What you see in the table are the elastic constant C44, elastic constant C33 and bulk modulus of 15 crystals that contain titanium, calculated with MACE-MPA-0 using MACE 0.3.16. Unlike the other columns, the mean atomic mass is fixed by the formula alone.

| crystal | structure | mean atomic mass (u) | C44 (GPa) | C33 (GPa) | bulk modulus (GPa) |
|---|---|---|---|---|---|
| TiTaSiC | P4/mmm | 67.2 | 66 | 493 | 173.9 |
| TiWC | P3m1 | 81.2 | 86 | 487 | 262.4 |
| TiNbCN | P4mm | 41.7 | 122 | 483 | 286.9 |
| ZrTi3VN5 | I4mm | 35.6 | 102 | 415 | 248.1 |
| Ti4NbRu5 | P4/m | 79.0 | 75 | 352 | 223.0 |
| Ti2CoCu3W2 | I4mm | 89.1 | 72 | 268 | 191.6 |
| Ti3Ni3Si2Ge | P-6 | 49.8 | 120 | 257 | 167.0 |
| Ti3NO3 | R-3m | 29.4 | 48 | 255 | 183.1 |
| Ti3Pt3Si2Ge | P-6 | 95.3 | 96 | 213 | 163.3 |
| ScTi6Nb | P-6m2 | 53.1 | 31 | 198 | 127.9 |
| Ti4ZnPbC2 | P-6m2 | 61.0 | 72 | 197 | 142.5 |
| GdTiSO2 | P4/mmm | 53.8 | 15 | 176 | 132.2 |
| TiVAs | P4/nmm | 57.9 | 34 | 174 | 127.2 |
| KCeTiO4 | P4/nmm | 41.6 | 36 | 117 | 84.3 |
| SrTiNi2Sb2 | R3m | 82.7 | 36 | 91 | 68.4 |

If you sort by elastic constant C33, the bulk modulus tends to climb along with it. It is a tendency, not a strict rule. One pair that breaks the pattern is TiTaSiC and ZrTi3VN5. The elastic constant C33 of TiTaSiC is 493 GPa and that of ZrTi3VN5 is 415 GPa, yet the bulk modulus of TiTaSiC, 173.9 GPa, is lower than the 248.1 GPa of ZrTi3VN5.